**Calculated maximum atomic spin moment, gap between filled and empty levels and maximum shift of a host atom for point defects in crystals that contain oxygen**

We used VASP 6.6.1 with PBE to calculate the maximum atomic spin moment, gap between filled and empty levels and maximum shift of a host atom of 11 point defects in crystals that contain oxygen. The table shows what came out.

| crystal | crystal structure | defect | max. spin moment of an atom (μB) | gap between filled and empty levels (eV) | max. shift of a host atom (Å) |
|---|---|---|---|---|---|
| SiO2 | P4_12_12 | Si vacancy, cell of 23 atoms | 0.761 | 0.73 | 0.52 |
| Al2SiO5 | Pnnm | Al vacancy (6-fold site), cell of 31 atoms | 0.639 | 0.00 | 0.39 |
| Al3GaO6 | R-3 | Al vacancy (site 2 of 2), cell of 39 atoms | 0.419 | 0.02 | 0.22 |
| LaYNb2O8 | C2 | La-on-Nb antisite (site 2 of 2), cell of 24 atoms | 0.401 | 0.37 | 0.52 |
| HfTiO4 | P-42_1m | F interstitial, cell of 25 atoms | 0.387 | 0.94 | 2.47 |
| AlGaIn2O6 | R3 | In vacancy (site 2 of 2), cell of 39 atoms | 0.371 | 0.00 | 0.21 |
| Cd2Sn3O8 | C2/m | Cd vacancy, cell of 25 atoms | 0.358 | 0.00 | 0.18 |
| Mg2GeO4 | P-3m1 | Mg vacancy (site 2 of 2), cell of 27 atoms | 0.274 | 0.00 | 0.09 |
| LaScAl2O6 | Imm2 | Sc vacancy, cell of 39 atoms | 0.254 | 0.00 | 0.35 |
| Zr3HfO8 | Pmm2 | Cu interstitial, cell of 25 atoms | 0.130 | 0.22 | 0.27 |
| ZnIn4CdO8 | F-43m | Zn-on-In antisite, cell of 28 atoms | 0.126 | 0.00 | 0.09 |

Most of the time, the crystals whose gap between filled and empty levels is larger are also the ones whose maximum shift of a host atom is larger. The Al vacancy in Al3GaO6 and the Al vacancy in Al2SiO5 depart from this pattern. The gap between filled and empty levels is larger for the Al vacancy in Al3GaO6 (0.02 eV) than for the Al vacancy in Al2SiO5 (0.00 eV), yet the maximum shift of a host atom of the Al vacancy in Al3GaO6, at 0.22 Å, is smaller than the 0.39 Å found for the Al vacancy in Al2SiO5.